**Calculated mean nearest-neighbour distance and density of crystals that contain nitrogen**

The following table gathers 11 crystals that contain nitrogen, together with their mean nearest-neighbour distance and density as calculated at the MS2 level in VASP 6.6.1.

| crystal | structure | mean nearest-neighbour distance (Å) | density (g/cm³) |
|---|---|---|---|
| TiMo3N4 | P-6m2 | 2.1406 | 8.22 |
| Ti2NbCN2 | P3m1 | 2.1331 | 6.28 |
| Hf2TeN | Pmm2 | 2.4852 | 11.99 |
| TaN | WC type | 2.2206 | 15.14 |
| Zr2SN2 | P-3m1 | 2.2695 | 5.55 |
| Mg2ZnN2 | P-3m1 | 2.1137 | 4.22 |
| ScInN2 | Pmmn | 2.2555 | 6.49 |
| Y2ScInN4 | I-4m2 | 2.3227 | 6.12 |
| Hf2CN | P4/mmm | 2.2718 | 13.47 |
| TaN | wurtzite | 1.9603 | 12.61 |
| Nb4N2O | P-6m2 | 2.1488 | 7.86 |

For this set of crystals, the mean nearest-neighbour distance neither rises nor falls in any recognisable way with the density. As for the density, the two ends of the range are marked by TaN (WC type) with 15.14 g/cm³ and by Mg2ZnN2 with 4.22 g/cm³.